For 9 crystals that contain iodine, the band gaps were calculated with PBE+D3, using GPAW, and are given below. All crystals were taken in structures that had already been relaxed with PBE. The column of mean atomic mass was derived from the formulas alone.

```
crystal,structure,band gap (eV),mean atomic mass (u)
CuAgHgI4,P222,0.65,125.7
Ba2I2O,Ibam,3.08,108.9
RbKIBr,P4/mmm,3.88,82.8
BaCu2PI,I4mm,0.26,84.5
Sr2IBrCl2,R3m,4.25,75.5
Sr2I2O,Ibam,3.31,89.0
BaSrI2O,Ima2,3.19,98.9
Cs2LiLaI6,Fm-3m,3.02,117.3
Na2BiH2I,Pm,0.37,64.0
```

The mean atomic masses did not follow the band gaps in any clear way. The calculated band gap was largest for Sr2IBrCl2 (4.25 eV) and smallest for BaCu2PI (0.26 eV). Averaged over the 3 crystals that contain strontium, the band gap was 3.58 eV. For the rest it was 1.88 eV.